# Films that contain indium, with calculated work function and maximum atomic spin moment

Listed below are 15 films that contain indium. For each, the work function and maximum atomic spin moment were calculated with PBE, using VASP 6.6.1.

\begin{tabular}{lrrrr}
\hline
crystal & crystal structure & film & work function (eV) & max. spin moment of an atom (μB) \\
\hline
GdInN2(11-20) & R-3m & 5.2 Å & 3.5 & 6.759 \\
Ti2In5(001) & – & 13 Å, Ti at the surface & 3.5 & 0.933 \\
In3Fe2(001) & – & 12 Å, Fe at the surface & 3.7 & 2.360 \\
TiIn(11-20) & WC type & 4.6 Å & 3.9 & 0.763 \\
InNi2(001) & – & 7 Å, Ni at the surface & 4.1 & 0.231 \\
Mg2Ti2InTlAg2(110) & – & 10 Å, In at the surface & 4.1 & 0.848 \\
In5Mo2(001) & – & 13 Å, Mo at the surface & 4.2 & 1.404 \\
Al3In2Co5Cu5(100) & – & 7 Å, In at the surface & 4.3 & 1.354 \\
In2Fe3Rh5(110) & – & 11 Å, In at the surface & 4.3 & 3.202 \\
Mn3Ga2InNi6(10-10) & P-3m1 & 10.8 Å & 4.3 & 3.869 \\
Ti9In2Sn(0001) & – & 7 Å, In at the surface & 4.3 & 0.748 \\
MnAlInCu(110) & P4mm & 6.3 Å & 4.4 & 3.271 \\
MnInNi2(110) & Heusler & 8.6 Å & 4.4 & 3.836 \\
InNi3(111) & Cu3Au type & 6.5 Å & 4.6 & 0.403 \\
Sc4V3In2N9(10-10) & – & 8 Å, In at the surface & 4.7 & 1.041 \\
\hline
\end{tabular}

Among these crystals, the maximum atomic spin moment is largest for GdInN2(11-20) (6.759 μB). It is smallest for InNi2(001) (0.231 μB). In this table, the work function does not follow the maximum atomic spin moment in any clear way.